Calculated density and lattice parameter b for crystals of space group Pm that contain bromine

The numbers in this table are calculated, not measured: density and lattice parameter b for 6 crystals of space group Pm that contain bromine, from LDA runs in SIESTA.

| crystal | density (g/cm³) | b (Å) |
|---|---|---|
| TaPtAs2Br2 | 8.819 | 3.23 |
| VMnBi2Br2 | 7.892 | 3.41 |
| HfTiAs2Br2 | 6.543 | 3.61 |
| LiCuBrCl | 3.792 | 3.88 |
| BaSr3Br2N2 | 5.058 | 3.88 |
| Ba3SrBr2N2 | 5.411 | 3.98 |

The lattice parameter b of Ba3SrBr2N2 is largest in the table at 3.98 Å, while that of TaPtAs2Br2 is smallest at 3.23 Å. In most cases the crystal with the larger lattice parameter b has the lower density. Compare Ba3SrBr2N2 with LiCuBrCl: lattice parameter b is 3.98 Å and 3.88 Å, density is 5.411 g/cm³ and 3.792 g/cm³. So Ba3SrBr2N2 has the larger lattice parameter b but the higher density.